The table below lists the degree of spin polarisation near the Fermi level, maximum atomic spin moment and density of states near the Fermi level of 6 crystals of three elements. All values were calculated with LDA in FLEUR MaX-R8.1. Structural relaxation had been carried out separately, with PBEsol, prior to these calculations.

| crystal | structure | degree of spin polarisation (%) | max. spin moment of an atom (μB) | DOS within 0.2 eV of the Fermi level (states/eV per atom) |
|---|---|---|---|---|
| Mn3ZnN | Pm-3m | 6 | 1.017 | 0.933 |
| GaCo3N | Pm-3m | 11 | 0.637 | 0.885 |
| SrFeO3 | cubic perovskite | 32 | 2.629 | 0.240 |
| AlFe3B | Pm-3m | 35 | 1.195 | 1.063 |
| Li2VSe2 | P-4m2 | 79 | 2.322 | 0.536 |
| KCoF3 | cubic perovskite | 99 | 2.630 | 0.903 |

The maximum atomic spin moment and the degree of spin polarisation near the Fermi level tended to rise together: where the maximum atomic spin moment was larger, the degree of spin polarisation near the Fermi level was usually higher as well. This did not hold for Mn3ZnN and GaCo3N. The maximum atomic spin moment of Mn3ZnN, 1.017 μB, exceeded that of GaCo3N, 0.637 μB, but the degree of spin polarisation near the Fermi level of Mn3ZnN was lower, at 6 % against 11 %. Among these crystals, GaCo3N had the smallest maximum atomic spin moment (0.637 μB) and KCoF3 the largest (2.630 μB).